# Computed densities of states near the Fermi level for crystals that contain niobium

This memo covers 7 crystals that contain niobium. Their densities of states near the Fermi level come from PW91 calculations run in VASP and are given in the table that follows. Keep in mind that the geometries come from an earlier relaxation with r2SCAN. Note for newcomers: the mean atomic mass column comes from the chemical formula, not from the calculations.

```json
[
  {"crystal": "HfTiNbN3 (I4mm)", "mean atomic mass (u)": 60, "DOS within 0.2 eV of the Fermi level (states/eV per atom)": 0.33},
  {"crystal": "TaNb2C3 (Immm)", "mean atomic mass (u)": 67, "DOS within 0.2 eV of the Fermi level (states/eV per atom)": 0.34},
  {"crystal": "NbMoS3 (P2_1/m)", "mean atomic mass (u)": 57, "DOS within 0.2 eV of the Fermi level (states/eV per atom)": 0.35},
  {"crystal": "Zr2HfNb2N5 (R3m)", "mean atomic mass (u)": 62, "DOS within 0.2 eV of the Fermi level (states/eV per atom)": 0.36},
  {"crystal": "TiTaNbN3 (I4mm)", "mean atomic mass (u)": 61, "DOS within 0.2 eV of the Fermi level (states/eV per atom)": 0.45},
  {"crystal": "TiNbVN3 (I4mm)", "mean atomic mass (u)": 39, "DOS within 0.2 eV of the Fermi level (states/eV per atom)": 0.63},
  {"crystal": "Hf2NbO6 (P-3m1)", "mean atomic mass (u)": 61, "DOS within 0.2 eV of the Fermi level (states/eV per atom)": 0.68}
]
```

There is no clear connection here between density of states near the Fermi level and mean atomic mass.